**Band gap, electron affinity and ionisation energy across films that contain boron**

This screening covered 11 films that contain boron. Their band gap, electron affinity and ionisation energy were computed with LDA in GPAW and are collected in the table. The structures were not relaxed with the method used for these calculations. They come from an earlier relaxation with r2SCAN.

<table>
<tr><th>crystal</th><th>crystal structure</th><th>film</th><th>band gap (eV)</th><th>electron affinity (eV)</th><th>ionisation energy (eV)</th></tr>
<tr><td>AlBN2(11-20)</td><td>P3m1</td><td>5.7 Å</td><td>2.40</td><td>2.988</td><td>5.39</td></tr>
<tr><td>ZrBN2Cl(100)</td><td>I-4m2</td><td>7.8 Å</td><td>2.29</td><td>4.403</td><td>6.70</td></tr>
<tr><td>BSbO4(100)</td><td>I-4</td><td>12.0 Å</td><td>2.25</td><td>4.392</td><td>6.64</td></tr>
<tr><td>GaBN2(11-20)</td><td>P3m1</td><td>5.7 Å</td><td>1.90</td><td>3.572</td><td>5.47</td></tr>
<tr><td>TlBS3(010)</td><td>P2_1/c</td><td>11.8 Å</td><td>1.77</td><td>3.022</td><td>4.79</td></tr>
<tr><td>AlB3P2N2(010)</td><td>Cm</td><td>7.6 Å</td><td>0.75</td><td>4.333</td><td>5.09</td></tr>
<tr><td>GaBP2(11-20)</td><td>R3m</td><td>7.1 Å</td><td>0.74</td><td>4.839</td><td>5.58</td></tr>
<tr><td>Zn2AgBO4(100)</td><td>I-42m</td><td>9.5 Å</td><td>0.66</td><td>6.013</td><td>6.67</td></tr>
<tr><td>Ga2BSbAs2(11-20)</td><td>P3m1</td><td>9.7 Å</td><td>0.58</td><td>4.451</td><td>5.04</td></tr>
<tr><td>BP(10-10)</td><td>wurtzite</td><td>11.0 Å</td><td>0.51</td><td>4.711</td><td>5.22</td></tr>
<tr><td>BAs(110)</td><td>zinc blende</td><td>22.0 Å</td><td>0.23</td><td>5.079</td><td>5.31</td></tr>
</table>

Sorting the table by electron affinity shows the band gap mostly decreasing as the electron affinity increases. Compare ZrBN2Cl(100) and TlBS3(010). The electron affinity of ZrBN2Cl(100) (4.403 eV) is larger than that of TlBS3(010) (3.022 eV), but the band gap of ZrBN2Cl(100) (2.29 eV) is larger than that of TlBS3(010) (1.77 eV).